The values in the table were obtained from PBE calculations in VASP 6.6.1 and cover the volume per atom and density of 10 crystals with the wurtzite structure. No calculation was needed for the mean atomic mass, which followed from the formula.

| crystal | volume per atom (Å³) | density (g/cm³) | mean atomic mass (u) |
|---|---|---|---|
| CsTl | 83.9 | 3.34 | 168.6 |
| BiTe | 50.2 | 5.56 | 168.3 |
| PbTe | 43.9 | 6.33 | 167.4 |
| AgI | 36.4 | 5.36 | 117.4 |
| MgTe | 34.5 | 3.66 | 76.0 |
| BiP | 32.0 | 6.22 | 120.0 |
| IrBi | 28.6 | 11.63 | 200.6 |
| BBi | 21.0 | 8.71 | 109.9 |
| NaH | 17.2 | 1.16 | 12.0 |
| CaO | 16.8 | 2.78 | 28.0 |

Across the table, the volume per atom was generally larger for crystals whose mean atomic mass was higher. The tendency did not hold for IrBi and PbTe. Although the mean atomic mass of IrBi was higher (200.6 u, compared with 167.4 u), its volume per atom came out smaller (28.6 Å³, compared with 43.9 Å³). The volume per atom ranged from 16.8 Å³ for CaO to 83.9 Å³ for CsTl, so these two crystals had the smallest and the largest volume per atom in the set. CsTl and BiTe had nearly the same mean atomic mass (168.6 u and 168.3 u) but a clearly different volume per atom: 83.9 Å³ against 50.2 Å³.

Volumes calculated with PBE are usually slightly larger than measured, so the densities reported here were likely slightly low.